**Work function and density of states near the Fermi level of films that contain carbon**

This table gives calculated values of the work function and density of states near the Fermi level for 8 films that contain carbon. The calculations used PBE as implemented in CP2K 2026.2. The geometries come from an earlier relaxation with PBEsol.

```
crystal           crystal structure    film  work function (eV)  DOS within 0.2 eV of the Fermi level (states/eV per atom)
ZrNbC2(11-20)                  R-3m   4.8 Å                 3.7                                                       0.53
Nb2CN(11-20)                   P3m1   9.8 Å                 3.9                                                       0.56
Ta2Nb2Mo2C3(001)               C2/m  20.9 Å                 4.6                                                       0.47
Ti4Al2CN(10-10)               P-3m1   5.2 Å                 4.1                                                       0.80
Zr2TaC3(001)                 I4/mmm  20.6 Å                 3.4                                                       0.22
Ti2CN(010)                     Pmmn   4.2 Å                 3.1                                                       0.40
TaNbC2(11-20)                 P-6m2   6.0 Å                 3.8                                                       0.43
Ta4WC5(010)                    Immm   4.4 Å                 3.6                                                       0.42
```

There is a tendency for a higher density of states near the Fermi level to go with a larger work function. One counterexample is Nb2CN(11-20), whose density of states near the Fermi level of 0.56 states/eV per atom is higher than that of Ta2Nb2Mo2C3(001) (0.47 states/eV per atom), although its work function, 3.9 eV, is smaller than the 4.6 eV of Ta2Nb2Mo2C3(001). Grouping the table shows a mean work function of 4.0 eV among the 4 crystals that contain niobium and of 3.5 eV among the remainder. The work function ranges from 3.1 eV for Ti2CN(010) to 4.6 eV for Ta2Nb2Mo2C3(001).